## Crystals of space group P4/mmm: calculated formation energy, Young's modulus, maximum zone-centre phonon frequency without LO shift and Poisson's ratio

Here we compare 8 crystals of space group P4/mmm in terms of their formation energy, Young's modulus, maximum zone-centre phonon frequency without LO shift and Poisson's ratio. The values were computed with MACE-MPA-0, using MACE 0.3.16.

```
crystal    formation energy (eV/atom)  Young's modulus (GPa)  max. phonon at Γ, no LO shift (cm⁻¹)  Poisson's ratio
LiAu2N                          0.209                   57.8                                 564.3             0.35
Cs2TaNbO6                      -2.433                  262.5                                 663.8             0.24
InAgPt2                        -0.300                  133.6                                 161.0             0.35
BaNb2SnO6                      -2.446                  135.0                                 457.1             0.37
BaNbPO2                        -1.959                  129.9                                 319.3             0.31
ZrRu2W                         -0.144                  180.0                                 165.4             0.35
MnNi6Pd                        -0.030                  229.0                                 242.6             0.29
Mn2Si5                         -0.225                  196.3                                 427.0             0.28
```

The Poisson's ratio spans a range from 0.24 for Cs2TaNbO6 to 0.37 for BaNb2SnO6. As a rule, crystals with a higher Young's modulus tend to have a lower Poisson's ratio, though the tendency is not strict. One exception is BaNb2SnO6: its Young's modulus of 135.0 GPa is higher than that of LiAu2N (57.8 GPa), but its Poisson's ratio, 0.37, is higher than the 0.35 of LiAu2N.